Here we collect the c-axis Drude plasma energy, lattice parameter c, mean nearest-neighbour distance and electron mean free path at 300 K of 6 crystals of the WC type that contain silver. Every value was calculated with PBEsol, using the unnamed code.

| crystal | c-axis Drude plasma energy (eV) | c (Å) | mean nearest-neighbour distance (Å) | electron mean free path at 300 K (nm) |
|---|---|---|---|---|
| LiAg | 6.78 | 4.41 | 2.760 | 16 |
| AgPd | 5.92 | 4.62 | 2.784 | 31 |
| AgPt | 5.64 | 4.73 | 2.766 | 23 |
| CuAg | 8.59 | 4.34 | 2.689 | 25 |
| GaAg | 7.82 | 4.35 | 2.767 | 12 |
| InAg | 7.40 | 4.53 | 2.919 | 11 |

No crystal here goes above the c-axis Drude plasma energy of CuAg, which is 8.59 eV, or below that of AgPt, which is 5.64 eV. As a rule of thumb, the c-axis Drude plasma energy tends to be lower where the lattice parameter c is larger. There are exceptions. Not every crystal fits, though. InAg has a larger lattice parameter c than LiAg (4.53 Å against 4.41 Å), yet a higher c-axis Drude plasma energy (7.40 eV against 6.78 eV).